This table gives the effective electron mass and band gap of 12 crystals that contain sulfur as calculated with LDA (VWN) in FLEUR. Structural relaxation was not part of these runs. It had been done before, with PBEsol. The mean atomic mass in the table is not a calculated result but follows directly from the formula.

```
crystal        structure  electron mass (mₑ)  mean atomic mass (u)  band gap (eV)
ZnCdSeS             Pmm2               0.089                 72.21           0.77
Zn2CdHgS4           P3m1               0.094                 71.50           0.60
CdPb3Se2S2           R3m               0.137                119.51           0.38
Mg3Se2S             P3m1               0.201                 43.82           2.45
NaSbS2              R-3m               0.230                 52.22           0.87
Na2S        antifluorite               0.271                 26.01           2.32
MgS            rock salt               0.337                 28.18           2.59
K2S         antifluorite               0.340                 36.75           2.20
ZnBeS2             P-4m2               0.403                 34.63           2.89
BeS             wurtzite               0.414                 20.54           3.41
KAuS                Cmcm               0.439                 89.38           1.83
ZnBeS2              P3m1               0.460                 34.63           2.89
```

Of all crystals in the table, ZnBeS2 (P3m1) has the largest effective electron mass, at 0.460 mₑ, and ZnCdSeS the smallest, at 0.089 mₑ. As a rule, where the band gap is larger, the effective electron mass is larger too. The tendency does not hold for MgS compared with KAuS. With 2.59 eV its band gap is larger than the 1.83 eV of KAuS, while its effective electron mass of 0.337 mₑ is smaller than 0.439 mₑ.